### Results for films that contain antimony, minimum direct gap, ionisation energy and electron affinity

Here are calculated values for 6 films that contain antimony, covering minimum direct gap, ionisation energy and electron affinity, obtained with PBEsol using GPAW 26.7.0. The crystal structures were relaxed beforehand with r2SCAN.

```
crystal	crystal structure	film	minimum direct gap (eV)	ionisation energy (eV)	electron affinity (eV)
Ga4Sb3As(010)	Cm	8.5 Å	1.0	4.57	3.829
AlGa2Sb2As(11-20)	P3m1	8.5 Å	1.0	4.70	3.879
In2SbAs(11-20)	R3m	4.5 Å	1.6	4.89	3.543
InSb(110)	zinc blende	9.4 Å	0.8	4.49	3.706
Al2SbP(11-20)	R3m	8.3 Å	1.2	5.17	4.239
Na3Sb(0001)	P6_3/mmc	9.5 Å	0.6	2.85	2.248
```

Crystals with a larger minimum direct gap tend to have a higher ionisation energy as well, though the trend is not strict. One pair that goes against the trend is In2SbAs(11-20) and Al2SbP(11-20). The minimum direct gap is 1.6 eV for In2SbAs(11-20) and 1.2 eV for Al2SbP(11-20), while the ionisation energy is 4.89 eV and 5.17 eV, so the ionisation energy of In2SbAs(11-20) is lower despite its larger minimum direct gap. The minimum direct gap is largest for In2SbAs(11-20), at 1.6 eV, and smallest for Na3Sb(0001), at 0.6 eV. Taking only the 3 crystals that contain arsenic, the average minimum direct gap is 1.2 eV, compared with 0.9 eV for those that do not.